### Exercise: defect formation energy and gap between filled and empty levels across point defects in crystals that contain oxygen

Here 10 point defects in crystals that contain oxygen are compared by their defect formation energy and gap between filled and empty levels, each value calculated with PBEsol as implemented in VASP.

```
crystal	crystal structure	defect	defect formation energy (eV)	gap between filled and empty levels (eV)
ScAl3O6	Cm	O vacancy (next to 2 Al and 1 Sc), cell of 29 atoms	6.383	1.679
SiO2	C2	O vacancy (site 2 of 5), cell of 35 atoms	5.534	4.691
KNbO3	Amm2	K vacancy, cell of 29 atoms	4.549	0.000
Cr2O3	R-3c	Cu interstitial, cell of 41 atoms	4.404	0.000
K2TaNbO6	Fm-3m	K vacancy, cell of 39 atoms	4.399	0.000
GaInO3	P6_3/mmc	Ga interstitial, cell of 31 atoms	4.142	0.000
Mg3ZnO4	R-3m	H interstitial, cell of 33 atoms	2.925	0.000
MgSe2O5	Pbcn	O vacancy (site 2 of 3), cell of 31 atoms	2.668	1.645
Zn3CdO4	P3m1	Cd-on-Zn antisite (site 2 of 3), cell of 32 atoms	1.089	0.035
PbGeO3	R3c	Ge-on-Pb antisite, cell of 30 atoms	0.949	0.167
```

Within this table, defect formation energy and gap between filled and empty levels show no clear relation. All defects here are neutral. Their energies refer to atoms exchanged with the pure elements.